Crystals that contain oxygen: calculated band gap and effective hole mass

The band gap and effective hole mass in this table belong to 9 crystals that contain oxygen and result from calculations with optB88-vdW in SIESTA.

| crystal | structure | band gap (eV) | hole mass (mₑ) |
|---|---|---|---|
| LaScNb2O8 | Cm | 2.71 | 3.760 |
| LiTaNbAgO6 | C2 | 2.25 | 2.321 |
| ScGaIn2O6 | R3 | 2.13 | 2.101 |
| NaPO3 | R3m | 2.54 | 1.984 |
| ZrTiSiSnO8 | P-1 | 1.62 | 1.896 |
| TiSiSn2O8 | C2/m | 1.62 | 1.756 |
| TiHgCO | P3m1 | 0.93 | 1.650 |
| Mg2Cd3O5 | Imm2 | 0.57 | 1.526 |
| Cu3AgO2 | R-3m | 0.65 | 0.614 |

Sort the table by effective hole mass, and the band gap mostly increases along with it. The tendency breaks for LiTaNbAgO6 and NaPO3. With 2.321 mₑ against 1.984 mₑ, the effective hole mass of LiTaNbAgO6 is larger, yet its band gap (2.25 eV) is smaller than that of NaPO3 (2.54 eV). The effective hole mass ranges from 0.614 mₑ for Cu3AgO2 up to 3.760 mₑ for LaScNb2O8.